**Results for films with (101) faces that contain oxygen: mean nearest-neighbour distance and surface energy**

Calculated mean nearest-neighbour distance and surface energy are given for 6 films with (101) faces that contain oxygen. The calculations used rigid-ion Morse and were run in LAMMPS.

| crystal | crystal structure | film | mean nearest-neighbour distance (Å) | surface energy (J/m²) |
|---|---|---|---|---|
| ZrSiO4(101) | I4_1/a | 12.9 Å | 1.7089 | 2.3 |
| ZrGeO4(101) | I4_1/a | 4.4 Å | 1.7627 | 1.6 |
| GeO2(101) | rutile | 12.1 Å | 1.8398 | 2.1 |
| SnO2(101) | rutile | 5.3 Å | 1.9782 | 2.0 |
| Sr3Al2O6(101) | I4/mmm | 11.0 Å | 2.0197 | 1.0 |
| Ba3Sc2O6(101) | I4/mmm | 4.0 Å | 2.2306 | 0.9 |

In this table the surface energy is highest for ZrSiO4(101) and lowest for Ba3Sc2O6(101), with values of 2.3 J/m² and 0.9 J/m². The mean nearest-neighbour distance and the surface energy broadly move in opposite directions: a larger mean nearest-neighbour distance usually comes with a lower surface energy. The tendency does not hold for GeO2(101) compared with ZrGeO4(101). With a larger mean nearest-neighbour distance (1.8398 Å, against 1.7627 Å for ZrGeO4(101)), GeO2(101) has a higher surface energy, 2.1 J/m² against 1.6 J/m².